### Phosphorus-doped crystals: calculated substitution energy, distance to the site's neighbours and change in volume per atom

Below are calculated values of the substitution energy, distance to the site's neighbours and change in volume per atom for 15 phosphorus-doped crystals, obtained with MACE-MPA-0+D3(BJ) in MACE 0.3.16.

| crystal | crystal structure | defect | substitution energy (eV) | mean distance to neighbours (Å) | change in volume (%) |
|---|---|---|---|---|---|
| SbSeI | Pnma | P-doped, cell of 24 atoms | 1.315 | 2.6269 | −1.137 |
| InTe | P6_3/mmc | P-doped, cell of 32 atoms | 0.965 | 2.5285 | −1.006 |
| SnO2 | Pbcn | P-doped, cell of 24 atoms | 5.996 | 2.2025 | 6.645 |
| MoSe2 | P6_3/mmc | P-doped, cell of 24 atoms | 1.164 | 2.4126 | −1.006 |
| Ti4Bi2O11 | C2/m | P-doped, cell of 34 atoms | 6.796 | 2.1483 | 3.195 |
| SiC | wurtzite | P-doped, −0.75% biaxial strain in the (0001) plane, cell of 36 atoms | 1.139 | 1.8212 | 0.044 |
| HfTiO4 | P2_1/m | P-doped, cell of 48 atoms | 6.798 | 1.6920 | 2.361 |
| HfTi3O8 | C222 | P-doped, cell of 36 atoms | 7.226 | 2.3258 | 1.985 |
| Zr3GeO8 | I-42m | P-doped, cell of 24 atoms | 7.299 | 2.5153 | 6.732 |
| W2Te2SeS | P3m1 | P-doped, cell of 24 atoms | 1.208 | 2.4064 | 0.376 |
| MgO | I4/mmm | P-doped, +0.8% biaxial strain in the (001) plane, cell of 54 atoms | 8.626 | 2.2631 | 1.642 |
| Mo2TeSe2S | P3m1 | P-doped, cell of 36 atoms | −0.062 | 2.4186 | −1.618 |
| Zr2Hf3SeS9 | Cm | P-doped, cell of 30 atoms | 2.339 | 2.5367 | −0.752 |
| Sc2BiSbTe2Se4 | P1 | P-doped, cell of 30 atoms | 0.659 | 2.6513 | −1.180 |
| WMoSe2S2 | P3m1 | P-doped, cell of 24 atoms | 1.042 | 2.4139 | −1.762 |

P-doped MgO stands out with the highest substitution energy, 8.626 eV, whereas the lowest value, −0.062 eV, is found for P-doped Mo2TeSe2S. There is a general tendency for the substitution energy to be higher where the change in volume per atom is larger. P-doped SnO2 and P-doped MgO go against this tendency: with a change in volume per atom of 6.645 %, P-doped SnO2 exceeds P-doped MgO (1.642 %) in this respect, yet its substitution energy, 5.996 eV, is lower than that of P-doped MgO, 8.626 eV. A further case is P-doped SiC compared with P-doped SbSeI: the change in volume per atom of P-doped SiC is larger (0.044 % against −1.137 %), and still its substitution energy of 1.139 eV is lower than the 1.315 eV found for P-doped SbSeI. Taken as a group, the 6 crystals that contain oxygen average 7.123 eV in substitution energy, against 1.085 eV for all other entries.